The table lists the density and volume per atom of 16 crystals of space group Fd-3m that contain oxygen, calculated with PET-MAD-S 1.6 in UPET. Mean atomic masses are taken from the formulas, not from the calculations.

```
crystal,density (g/cm³),mean atomic mass (u),volume per atom (Å³)
TiO2,1.8,27,24.156
CO2,2.3,15,10.474
KAlO2,2.6,25,15.888
GeO2,2.8,35,20.620
SnO2,2.9,50,28.402
CsGaO2,5.3,59,18.551
Y2Ge2O7,5.9,40,11.082
La2Zr2O7,6.0,52,14.304
Ni3O4,6.2,34,9.228
CsW2O6,7.2,66,15.261
RbOs2O6,7.2,62,14.337
Lu2Ti2O7,7.4,51,11.342
Ba2Ta2O7,7.6,68,14.782
Nb2Pb2O7,7.7,65,14.024
La2Hf2O7,8.0,68,14.139
Pb2Sb2O7,8.3,70,14.044
```

For most crystals, the higher the density, the higher the mean atomic mass. The trend does not always hold. Ni3O4 has a higher density than SnO2 (6.2 g/cm³ against 2.9 g/cm³), yet its mean atomic mass is lower: 34 u compared with 50 u. The lower density of SnO2 comes from the room its atoms take up. Each occupies 28.402 Å³ on average, against 9.228 Å³ in Ni3O4. This more than offsets the heavier atoms of SnO2, because density is mean atomic mass over volume per atom. A further case is Lu2Ti2O7 against CsGaO2. Although Lu2Ti2O7 has the higher density (7.4 g/cm³ versus 5.3 g/cm³), its mean atomic mass is lower, at 51 u compared with 59 u for CsGaO2. Volume per atom explains why CsGaO2 is less dense than Lu2Ti2O7 despite its heavier atoms: 18.551 Å³ for CsGaO2 against 11.342 Å³ for Lu2Ti2O7. Density equals mean atomic mass over volume per atom, so the volume difference decides the comparison. The density ranges from 1.8 g/cm³ for TiO2 to 8.3 g/cm³ for Pb2Sb2O7.